Using the unnamed code with r2SCAN, we obtained the maximum atomic spin moments of 19 crystals that contain hafnium, listed below. Structural relaxation was done separately, with PBEsol. The mean atomic mass is not a calculated result but follows directly from the formula.

| crystal | structure | mean atomic mass (u) | max. spin moment of an atom (μB) |
|---|---|---|---|
| HfTiNb2O8 | C222 | 45.0 | 0.5 |
| HfTi2VO8 | P2 | 37.8 | 0.8 |
| HfTiV2O8 | P1 | 38.0 | 0.8 |
| HfVO4 | P2_1/c | 48.9 | 0.8 |
| HfVO4 | P2_1 | 48.9 | 0.8 |
| HfVN2F2 | Pm | 49.2 | 0.8 |
| HfNbVIrO8 | Pmmm | 53.5 | 1.1 |
| ZrHfTi2VN5 | Imm2 | 48.6 | 1.4 |
| HfVSe4 | P2_1/c | 90.9 | 1.5 |
| Zr6Hf4VAlN12 | C2 | 62.8 | 1.7 |
| HfCr4C5 | R-3m | 44.7 | 1.8 |
| MgHfFe2Re2 | Pm | 114.5 | 2.2 |
| Hf3Nb2Cr3N8 | Pm | 61.8 | 2.2 |
| MgHf2CdFe4Re4 | P1 | 121.8 | 2.3 |
| HfFe4W | P6_3mc | 97.6 | 2.4 |
| HfCdFe2Re2 | Pm | 129.2 | 2.4 |
| Zr2HfTaFe8 | P3m1 | 82.4 | 2.4 |
| Hf2Fe8WMo | P3m1 | 90.3 | 2.5 |
| HfMn3Fe3SiGe5 | P2 | 69.4 | 2.7 |

Crystals with a higher mean atomic mass tend to have a larger maximum atomic spin moment as well. The trend does not hold for HfVN2F2 and HfCr4C5. Although HfVN2F2 has the higher mean atomic mass (49.2 u versus 44.7 u), its maximum atomic spin moment of 0.8 μB is smaller than the 1.8 μB of HfCr4C5.

Likewise, MgHfFe2Re2 combines a higher mean atomic mass than HfMn3Fe3SiGe5 (114.5 u compared with 69.4 u) with a maximum atomic spin moment that is smaller (2.2 μB compared with 2.7 μB). For HfVSe4 and Hf2Fe8WMo, the mean atomic mass is almost the same (90.9 u and 90.3 u), while the maximum atomic spin moment differs markedly (1.5 μB and 2.5 μB). In this set, the maximum atomic spin moment spans 0.5 μB (HfTiNb2O8) to 2.7 μB (HfMn3Fe3SiGe5).

Some of the crystals considered here exist only on paper, and calculations like these cannot show whether all of them can be made.